# Table of density, volume per atom and minimum direct gap for crystals that contain carbon

For 13 crystals that contain carbon, the table gives the density, volume per atom and minimum direct gap as calculated with LAK in VASP. The formula fixes the mean atomic mass, so no calculation enters it.

| crystal | structure | mean atomic mass (u) | density (g/cm³) | volume per atom (Å³) | minimum direct gap (eV) |
|---|---|---|---|---|---|
| GePbC2 | P-4m2 | 76 | 8.1 | 15.6 | 0.37 |
| SiPbC2 | R3m | 65 | 7.4 | 14.6 | 0.89 |
| SnC | P3m1 | 65 | 6.6 | 16.6 | 1.27 |
| Si2PbC3 | P3m1 | 50 | 6.3 | 13.1 | 1.28 |
| Li2PtC2 | P-3m1 | 47 | 5.5 | 14.0 | 0.45 |
| Rb2PtC2 | P-3m1 | 78 | 4.8 | 26.8 | 1.29 |
| Si2GeC3 | P3m1 | 27 | 4.0 | 11.4 | 3.39 |
| CuTeCN | P6_3mc | 54 | 3.7 | 24.5 | 1.54 |
| Ca2LaPC | P4mm | 52 | 3.3 | 26.2 | 0.98 |
| SiC | P3m1 | 20 | 3.2 | 10.4 | 3.78 |
| SiC | wurtzite | 20 | 3.2 | 10.4 | 4.93 |
| Be2C | antifluorite | 10 | 2.5 | 6.7 | 4.74 |
| NaCNO | R3m | 16 | 2.0 | 13.3 | 4.95 |

On the whole, the crystals with the higher mean atomic mass also have the larger volume per atom. The tendency fails for GePbC2 against Ca2LaPC: the mean atomic mass of GePbC2 is higher (76 u versus 52 u), and still its volume per atom is smaller (15.6 Å³ versus 26.2 Å³).

We find a further counterexample in Si2GeC3 and NaCNO. The mean atomic mass of Si2GeC3 is higher (27 u compared with 16 u), but the volume per atom of Si2GeC3 is smaller than that of NaCNO, at 11.4 Å³ against 13.3 Å³. The mean volume per atom comes to 12.0 Å³ for the 5 crystals that contain silicon, against 18.0 Å³ for the rest.

Such calculations say nothing about whether each crystal can be made. Some of the crystals listed exist only on paper.